For 18 crystals of space group R-3m, the effective electron mass, density and volume per atom were calculated with r2SCAN. The calculations were run in VASP, and the results are collected in the table below. The column of mean atomic masses is derived from the formula, not from the calculations.

| crystal | electron mass (mₑ) | density (g/cm³) | volume per atom (Å³) | mean atomic mass (u) |
|---|---|---|---|---|
| Al4InN5 | 0.5 | 5.346 | 9.094 | 29.28 |
| MgNiO2 | 1.4 | 5.226 | 9.134 | 28.75 |
| ScAlN2 | 0.4 | 4.211 | 9.853 | 24.99 |
| Zr3HfO8 | 0.9 | 7.360 | 10.907 | 48.35 |
| YAlN2 | 0.3 | 5.237 | 11.407 | 35.98 |
| GaIn3N4 | 0.1 | 8.232 | 11.855 | 58.78 |
| K2MgC2O6 | 1.1 | 2.811 | 11.952 | 20.23 |
| CuSbF4 | 1.1 | 5.404 | 13.383 | 43.55 |
| Sr3Mn2O8 | 1.7 | 4.645 | 13.769 | 38.52 |
| RbTaN2 | 0.5 | 8.361 | 14.618 | 73.61 |
| KHF2 | 0.7 | 1.918 | 16.908 | 19.53 |
| Li4MgP2 | 0.2 | 1.428 | 18.941 | 16.29 |
| Li4HgP2 | 0.5 | 3.636 | 18.942 | 41.47 |
| AuIrSe2 | 0.3 | 10.188 | 22.295 | 136.78 |
| ScCuSe2 | 0.7 | 4.405 | 25.108 | 66.61 |
| YTlS2 | 1.0 | 5.660 | 26.212 | 89.35 |
| NaCuI2 | 0.4 | 5.060 | 27.925 | 85.08 |
| KYSe2 | 0.5 | 4.084 | 29.068 | 71.49 |

The effective electron mass ranges from 0.1 mₑ for GaIn3N4 to 1.7 mₑ for Sr3Mn2O8. In this table, the volume per atom and the effective electron mass show no clear relation. The mean effective electron mass is 1.3 mₑ for the 4 crystals that contain oxygen. It is 0.5 mₑ for all other crystals in the table.